Sheets that contain tantalum: layer spacing, mean nearest-neighbour distance and density of states near the Fermi level

The table holds calculated layer spacing, mean nearest-neighbour distance and density of states near the Fermi level. It covers 13 sheets that contain tantalum. The calculations used r2SCAN+D3(BJ) in VASP 6.6.1.

```
crystal                           form  layer spacing (Å)  mean nearest-neighbour distance (Å)  DOS within 0.2 eV of the Fermi level (states/eV per atom)
TaNbPdS6                      2 layers               5.86                                 2.40                                                       0.12
TaWMo2S8                      2 layers               6.07                                 2.41                                                       0.26
TaWS4                         2 layers               6.09                                 2.42                                                       0.38
TaMoS4                        2 layers               6.10                                 2.42                                                       0.40
TaMoSe2S2                     3 layers               6.29                                 2.47                                                       0.47
TaS2       parallel, S over a deeper S               5.93                                 2.47                                                       0.51
ZrHfTaS6                      2 layers               5.90                                 2.50                                                       0.32
TaSeS                         4 layers               6.29                                 2.51                                                       0.76
Ta2PdSe6                      2 layers               6.23                                 2.53                                                       0.13
TaWTe2S2                      2 layers               6.47                                 2.53                                                       0.55
TaTeS                         2 layers               6.58                                 2.58                                                       0.90
TaSe2                         4 layers               6.31                                 2.59                                                       0.62
HfTaTe4                       2 layers               6.81                                 2.82                                                       0.47
```

The highest density of states near the Fermi level belongs to TaTeS, at 0.90 states/eV per atom. The lowest density of states near the Fermi level belongs to TaNbPdS6, at 0.12 states/eV per atom. As a rule, the density of states near the Fermi level is higher where the layer spacing is larger. The rule is not strict.

Compare HfTaTe4 and TaSeS. The layer spacing of HfTaTe4 is larger: 6.81 Å against 6.29 Å. But its density of states near the Fermi level is lower: 0.47 states/eV per atom against 0.76 states/eV per atom. The tendency also fails for Ta2PdSe6 compared with TaS2. Ta2PdSe6 has the larger layer spacing (6.23 Å against 5.93 Å). Its density of states near the Fermi level is nevertheless lower (0.13 states/eV per atom against 0.51 states/eV per atom). For the 3 crystals that contain tellurium, the density of states near the Fermi level averages 0.64 states/eV per atom. The remaining crystals average 0.40 states/eV per atom.